Table: bulk modulus, shear modulus and mean nearest-neighbour distance for crystals that contain indium

This table lists the bulk modulus, shear modulus and mean nearest-neighbour distance of 11 crystals that contain indium. All values were calculated with MACE-MPA-0 in MACE. These results say nothing about whether each crystal can be made. A few of them are known only on paper.

```
crystal              bulk modulus (GPa)  shear modulus (GPa)  mean nearest-neighbour distance (Å)
Al3Ga4InSb8 (P3m1)                   49                   25                                 2.69
In6Sb2P3N (P3m1)                     57                   15                                 2.53
Al3Ga3In2N8 (P-4)                   171                   93                                 1.96
LuVIn (Fmm2)                         60                   27                                 2.94
In2CuAg (Pmm2)                       40                    8                                 2.83
Al2GaIn2As5 (R3m)                    62                   26                                 2.53
ScAlGa4In2O12 (P1)                  130                   47                                 1.93
InCuSO (Pmm2)                        64                   18                                 2.17
Ce2InCoAg (Pmc2_1)                   66                   22                                 2.73
Al2InBSb2AsP (Pmm2)                  63                   25                                 2.35
GaIn5As5P (Cm)                       55                   24                                 2.59
```

The bulk modulus and the mean nearest-neighbour distance tend to move in opposite directions in this table. A crystal with a higher bulk modulus will most often have a smaller mean nearest-neighbour distance. A few may break the pattern. Here is a case that breaks the rule. Ce2InCoAg has a bulk modulus of 66 GPa, In6Sb2P3N one of 57 GPa. So the bulk modulus is higher for Ce2InCoAg. Its mean nearest-neighbour distance is 2.73 Å, though, and that is larger than 2.53 Å for In6Sb2P3N. Which crystal has the largest mean nearest-neighbour distance? It is LuVIn, at 2.94 Å. The smallest belongs to ScAlGa4In2O12, at 1.93 Å.